### Crystals that contain sodium: static permittivity and Debye temperature

The table below lists the static permittivity and Debye temperature of 11 crystals that contain sodium, all calculated with PBE in VASP 6.6.1.

```
crystal             static relative permittivity  elastic Debye temperature (K)
NaTiAgWO6 (R3)                             54.69                         313.04
NaLi3Br4 (Pm-3m)                           37.78                         244.23
Na2NiF6 (Fm-3m)                            25.05                         297.16
NaSbO2 (C2/c)                              18.60                         257.32
Na3Li4AgS4 (P-43m)                         10.18                         287.59
Na2BrCl (P4/mmm)                            8.02                         246.95
NaLiMgC2O6 (R3)                             7.57                         524.22
CsNaI2 (P-3m1)                              7.53                         107.60
Na4SeSO8 (F222)                             6.63                         371.27
KNaGeF6 (F-43m)                             5.30                         322.32
Na3LiBrCl3 (R3m)                            4.14                         159.99
```

NaLiMgC2O6 has the highest Debye temperature in the table at 524.22 K, while CsNaI2 has the lowest at 107.60 K. Sorting by static permittivity tells little about the Debye temperature here, as the two do not appear to be related. For the 4 crystals that contain oxygen, the mean Debye temperature is 366.46 K. The rest of the table averages 237.98 K. NaLiMgC2O6 and CsNaI2 have nearly the same static permittivity (7.57 and 7.53), yet their Debye temperature differs clearly, at 524.22 K and 107.60 K.